The table below lists the electron affinity and band gap of 10 films with (010) faces, all calculated with PBEsol in GPAW 26.7.0.

```
crystal	crystal structure	film	electron affinity (eV)	band gap (eV)
Ge2SeS(010)	Cm	5.8 Å	4.22	0.525
Ga2In2SbAs3(010)	Cm	10.6 Å	4.16	0.625
Al2BAs2P(010)	–	11 Å, P at the surface	3.99	0.610
Cd3HgTe4(010)	Cm	9.2 Å	3.93	1.398
AlInP2(010)	Pmc2_1	6.9 Å	3.92	1.539
NaLiS2(010)	C2/m	6.9 Å	3.67	0.850
AlBN2(010)	Pmc2_1	20.1 Å	3.25	2.033
Cs2RbKS6(010)	Cm	11.4 Å	3.06	1.422
Si2Ge3Sn(010)	Cm	4.0 Å, H-capped	3.03	1.898
KHS(010)	P2_1/m	9.7 Å	1.79	3.150
```

Now compare band gap with electron affinity. On the whole, the crystals with a larger band gap are the ones whose electron affinity is smaller. An exception appears with Ga2In2SbAs3(010) and Al2BAs2P(010). Although Ga2In2SbAs3(010) has the larger band gap (0.625 eV against 0.610 eV), its electron affinity of 4.16 eV is larger than the 3.99 eV of Al2BAs2P(010). The band gap ranges from 0.525 eV for Ge2SeS(010) up to 3.150 eV for KHS(010).